The volume per atom, density and formation energy of crystals that contain copper

This table brings together 10 crystals that contain copper and reports their volume per atom, density and formation energy, which we compute with PBE in VASP. The calculations play no part in the mean atomic mass, which the formula already gives.

```
crystal             volume per atom (Å³)  density (g/cm³)  formation energy (eV/atom)  mean atomic mass (u)
Co2CuPd (P4mm)                    12.386             9.65                        0.05                    72
Sr2CuCBr (P4/mmm)                 23.479             4.68                       -0.50                    66
Mn2Cu2SbAs (P4mm)                 15.247             7.87                       -0.03                    72
Cu2HgSiSe4 (I-4)                  23.461             5.94                       -0.27                    84
Cu2ICl (Pmc2_1)                   23.946             5.02                       -0.31                    72
ZnCu (CsCl type)                  13.086             8.18                       -0.08                    64
NaTiCu3Se4 (P-43m)                23.040             4.62                       -0.69                    64
SrCuO2 (Cmcm)                     14.804             5.14                       -1.73                    46
AlCu2Sb (Pmn2_1)                  16.942             6.76                       -0.02                    69
Zn2CuO3 (P3m1)                    12.203             5.50                       -1.07                    40
```

- The density and the formation energy mostly rise together in this table.
- Compare ZnCu with AlCu2Sb: the density of ZnCu, 8.18 g/cm³, exceeds that of AlCu2Sb, 6.76 g/cm³, yet the formation energy of ZnCu, -0.08 eV/atom, is lower than the -0.02 eV/atom of AlCu2Sb.
- Co2CuPd has the highest formation energy in the table, 0.05 eV/atom, and SrCuO2 the lowest, -1.73 eV/atom.